Calculated values of mean nearest-neighbour distance and longitudinal speed of sound for crystals of space group Pmmm

We calculated the mean nearest-neighbour distance and longitudinal speed of sound of 6 crystals of space group Pmmm with PBEsol, using the unnamed code, and collect the results in the table below. Unlike the other columns, the mean atomic mass does not result from the calculations and is obtained from the formula alone.

| crystal | mean atomic mass (u) | mean nearest-neighbour distance (Å) | longitudinal speed of sound (km/s) |
|---|---|---|---|
| Li5MoAsPN | 27.84 | 2.17 | 6.5 |
| AlCuPd2 | 75.84 | 2.55 | 5.3 |
| MnAlNiRh | 60.88 | 2.53 | 6.0 |
| NiCuO2 | 38.56 | 1.87 | 6.1 |
| TiCu2Mo | 67.73 | 2.58 | 5.6 |
| Sc3GaN4 | 32.58 | 2.19 | 8.9 |

The longitudinal speed of sound ranges from 5.3 km/s for AlCuPd2 to 8.9 km/s for Sc3GaN4. In general, the longitudinal speed of sound decreases as the mean atomic mass increases, so that a higher mean atomic mass mostly goes with a lower longitudinal speed of sound. This trend is not without exceptions. Sc3GaN4 has a higher mean atomic mass than Li5MoAsPN (32.58 u against 27.84 u), yet its longitudinal speed of sound is higher (8.9 km/s against 6.5 km/s). A mean longitudinal speed of sound of 5.7 km/s is found for the 3 crystals that contain copper, and one of 7.1 km/s for all others.